The table lists density of states near the Fermi level and surface energy for 9 films with (11-20) faces. All values were calculated with PBE in VASP 6.6.1.

| crystal | crystal structure | film | DOS within 0.2 eV of the Fermi level (states/eV per atom) | surface energy (J/m²) |
|---|---|---|---|---|
| CuRu3(11-20) | P-6m2 | 6.8 Å | 1.19 | 2.777 |
| PdSe(11-20) | NiAs type | 3.9 Å | 1.00 | 0.356 |
| CoAgAs4(11-20) | R-3m | 6.3 Å | 0.50 | 0.356 |
| HfNbC2(11-20) | P-6m2 | 4.8 Å | 0.66 | 3.258 |
| NbMoN2(11-20) | P3m1 | 5.8 Å | 0.71 | 2.389 |
| LaCuAg(11-20) | P-6m2 | 9.2 Å | 0.93 | 0.965 |
| InNiAuSn(11-20) | P3m1 | 6.3 Å | 0.56 | 0.804 |
| ZrTi3N4(11-20) | R-3m | 4.6 Å | 0.53 | 2.664 |
| FeCoNi(11-20) | P3m1 | 6.0 Å | 1.02 | 2.124 |

The density of states near the Fermi level ranges from 0.50 states/eV per atom for CoAgAs4(11-20) to 1.19 states/eV per atom for CuRu3(11-20). Sorting by density of states near the Fermi level does not bring out any clear order in surface energy.